Computed elastic constant C33, Poisson's ratio, elastic constant C12 and longitudinal speed of sound across crystals that contain zinc

The table below lists the elastic constant C33, Poisson's ratio, elastic constant C12 and longitudinal speed of sound of 15 crystals that contain zinc, all calculated with PBEsol in VASP.

```
crystal,structure,C33 (GPa),Poisson's ratio,C12 (GPa),longitudinal speed of sound (km/s)
Mg2ZnTe3,I-4m2,54.43,0.3406,21.7,3.7
ZnF2,rutile,198.53,0.3575,99.1,5.7
ZnAlSbTe,R3m,97.48,0.2815,33.9,4.2
ZnPbSe2,R-3m,104.41,0.3415,53.9,3.5
ZnSe,P6_3mc,120.13,0.3079,49.9,4.4
Zn2AlAgTe4,I-42m,67.54,0.3190,40.9,3.7
ZnO,wurtzite,213.41,0.3723,124.0,5.9
Zn2BeSeS2,P3m1,156.61,0.2938,51.4,5.5
TiZnO3,R-3,261.86,0.3583,173.1,7.2
Zn6Se5S,P3m1,129.40,0.3099,50.4,4.5
ZnSiP2,I-42d,142.57,0.2509,64.5,7.0
BaHfZn2,P4/mmm,97.85,0.2782,42.8,3.4
MgZnGeSnO6,R3,242.95,0.3022,140.2,6.7
ZnGeN2,P3m1,339.20,0.2865,118.2,6.7
Zn4CdSe3S2,I-4m2,90.64,0.3249,34.4,4.5
```

Where the longitudinal speed of sound is higher, the elastic constant C33 is mostly higher too. Against this trend, ZnSiP2 has a higher longitudinal speed of sound than ZnO (7.0 km/s and 5.9 km/s), but an elastic constant C33 that is lower, 142.57 GPa as opposed to 213.41 GPa.

In the comparison of Zn4CdSe3S2 with ZnPbSe2, the tendency is broken once more. Here Zn4CdSe3S2 has the higher longitudinal speed of sound of the two, at 4.5 km/s against 3.5 km/s, whereas its elastic constant C33 of 90.64 GPa is lower than the 104.41 GPa of ZnPbSe2. The 3 crystals that contain oxygen have a mean longitudinal speed of sound of 6.6 km/s, the others one of 4.7 km/s. The longitudinal speed of sound spans from 3.4 km/s for BaHfZn2 up to 7.2 km/s for TiZnO3. Calculations of this kind do not show whether all of these crystals can be made, and some of them exist only on paper.